### Progress table: net spin moments per atom of crystals that contain tellurium

In this round I calculated net spin moments per atom for 11 crystals that contain tellurium using GPAW with local orbitals with LDA, and I list the values here. I did not relax the structures in this step. They come from an earlier relaxation with rev-vdW-DF2. Unlike the other columns, the mean atomic mass needs no calculation beyond the formula.

<table>
<tr><th>crystal</th><th>net moment per atom (μB)</th><th>mean atomic mass (u)</th></tr>
<tr><td>Mn2Ge2TeSe3 (Pm)</td><td>1.208</td><td>77.46</td></tr>
<tr><td>Mo2GePbTe6 (R3)</td><td>0.401</td><td>123.73</td></tr>
<tr><td>HfVTe2S2 (P2/m)</td><td>0.187</td><td>91.46</td></tr>
<tr><td>HfReTe4 (P3m1)</td><td>0.143</td><td>145.85</td></tr>
<tr><td>Mn2TeSeS2 (Pm)</td><td>0.866</td><td>63.43</td></tr>
<tr><td>Mn2TeSeS2 (P2/m)</td><td>0.880</td><td>63.43</td></tr>
<tr><td>NbReTe4 (P3m1)</td><td>0.132</td><td>131.59</td></tr>
<tr><td>V4Te5Se3 (P3m1)</td><td>0.243</td><td>89.89</td></tr>
<tr><td>V2Ge2Te5 (P-3m1)</td><td>0.453</td><td>98.35</td></tr>
<tr><td>ReTe2 (CdI2 type)</td><td>0.310</td><td>147.14</td></tr>
<tr><td>ReMoTe4 (P-6m2)</td><td>0.016</td><td>132.09</td></tr>
</table>

I find the largest net spin moment per atom for Mn2Ge2TeSe3, at 1.208 μB, and the smallest net spin moment per atom for ReMoTe4, at 0.016 μB. I see a general tendency for a larger net spin moment per atom to go with a lower mean atomic mass. The trend does not hold for ReTe2 and NbReTe4. Although the net spin moment per atom of ReTe2 is larger (0.310 μB compared with 0.132 μB), its mean atomic mass of 147.14 u is higher than the 131.59 u of NbReTe4. I also found Mo2GePbTe6 and HfVTe2S2 to go against the trend. The net spin moment per atom of Mo2GePbTe6 is larger, at 0.401 μB compared with 0.187 μB for HfVTe2S2, but its mean atomic mass is higher, at 123.73 u against 91.46 u. I split the table: the mean net spin moment per atom is 0.985 μB for the 3 crystals that contain manganese and 0.236 μB for the remaining ones. Calculations of this kind do not show whether all of these crystals can be made, and some of them exist only on paper.